I calculated the density and mean nearest-neighbour distance of 6 elemental crystals with MS-B86bl in VASP, and the table below lists the results.

| crystal | structure | density (g/cm³) | mean nearest-neighbour distance (Å) |
|---|---|---|---|
| Cu | fcc | 9.26 | 2.53 |
| Pt | fcc | 21.70 | 2.76 |
| Ta | bcc | 16.93 | 2.85 |
| Nb | hcp | 8.40 | 2.85 |
| Ti | hcp | 4.57 | 2.88 |
| Sn | I4_1/amd | 7.22 | 3.03 |

The largest mean nearest-neighbour distance here belongs to Sn, at 3.03 Å. At the other end is Cu, with 2.53 Å. I see the density and the mean nearest-neighbour distance moving in opposite directions in most cases: a crystal with a higher density usually has a smaller mean nearest-neighbour distance. An exception I find is Pt, whose density (21.70 g/cm³) is higher than that of Cu (9.26 g/cm³) while its mean nearest-neighbour distance (2.76 Å) is larger than that of Cu (2.53 Å).